Calculations with PBE, run in VASP, gave the volume per atom and band gap of 10 crystals that contain barium, which are listed in the table. The mean atomic mass was taken from the chemical formula and was not calculated. The band gaps came from PBE, which usually gives values below those measured.

| crystal | volume per atom (Å³) | band gap (eV) | mean atomic mass (u) |
|---|---|---|---|
| Ba2Hf4SnPbO12 (Pmm2) | 14.677 | 3.3 | 75.3 |
| Ba2VRuO6 (P4/mmm) | 12.866 | 0.0 | 52.3 |
| BaSr2Hf3O9 (Cmmm) | 14.391 | 3.7 | 66.1 |
| Ba3V2CdO9 (P-3m1) | 13.895 | 1.4 | 51.4 |
| Ba3Ti2SnO9 (Pmm2) | 13.879 | 1.9 | 51.4 |
| Ba6In5N (R-3c) | 36.835 | 0.0 | 117.7 |
| BaSr (CsCl type) | 58.882 | 0.0 | 112.5 |
| BaCaZrSnO6 (F-43m) | 14.364 | 3.8 | 48.3 |
| BaCaSb4 (Pm) | 32.808 | 0.0 | 110.7 |
| BaSr3Pb4 (Cm) | 38.710 | 0.0 | 153.6 |

- In this set, the volume per atom was largest for BaSr, with 58.882 Å³, and smallest for Ba2VRuO6, with 12.866 Å³.
- On the whole, the mean atomic mass was higher where the volume per atom was larger, although the tendency was not strict.
- The tendency did not hold for BaCaZrSnO6 and Ba2VRuO6. Although the volume per atom of BaCaZrSnO6 was larger (14.364 Å³, compared with 12.866 Å³), its mean atomic mass came out lower (48.3 u, compared with 52.3 u).
- Splitting the table gave a mean volume per atom of 14.012 Å³ for the 6 crystals that contain oxygen and of 41.809 Å³ for the rest.